# Crystals of space group I4/mcm that contain oxygen: formation energy and band gap

For 10 crystals of space group I4/mcm that contain oxygen, the formation energy and band gap were calculated with PBE, using CP2K. The values are given in the table below. The mean atomic mass is included for reference. It is obtained from the formula, not from the calculations.

```json
[
  {"crystal": "NaO3", "formation energy (eV/atom)": -0.501, "band gap (eV)": 0.0, "mean atomic mass (u)": 18},
  {"crystal": "KO3", "formation energy (eV/atom)": -0.574, "band gap (eV)": 0.0, "mean atomic mass (u)": 22},
  {"crystal": "RbO3", "formation energy (eV/atom)": -0.565, "band gap (eV)": 0.0, "mean atomic mass (u)": 33},
  {"crystal": "SrRuO3", "formation energy (eV/atom)": -1.783, "band gap (eV)": 0.0, "mean atomic mass (u)": 47},
  {"crystal": "CaOsO3", "formation energy (eV/atom)": -1.694, "band gap (eV)": 0.0, "mean atomic mass (u)": 56},
  {"crystal": "Ba3SiO5", "formation energy (eV/atom)": -2.862, "band gap (eV)": 3.5, "mean atomic mass (u)": 58},
  {"crystal": "ScBiO3", "formation energy (eV/atom)": -2.136, "band gap (eV)": 0.9, "mean atomic mass (u)": 60},
  {"crystal": "PbTiO3", "formation energy (eV/atom)": -2.293, "band gap (eV)": 1.5, "mean atomic mass (u)": 61},
  {"crystal": "Ba3GeO5", "formation energy (eV/atom)": -2.444, "band gap (eV)": 2.7, "mean atomic mass (u)": 63},
  {"crystal": "KBa4Bi3O", "formation energy (eV/atom)": -1.258, "band gap (eV)": 0.7, "mean atomic mass (u)": 137}
]
```

A larger band gap tends to go with a lower formation energy in this table. KBa4Bi3O and SrRuO3 run against this tendency. Although KBa4Bi3O has the larger band gap (0.7 eV, compared with 0.0 eV for SrRuO3), its formation energy of -1.258 eV/atom is higher than the -1.783 eV/atom of SrRuO3. Along NaO3 -0.501 eV/atom, KO3 -0.574 eV/atom, RbO3 -0.565 eV/atom, where only one element moves down its group, the formation energy does not follow a single direction. Band gaps calculated with PBE are usually smaller than measured ones.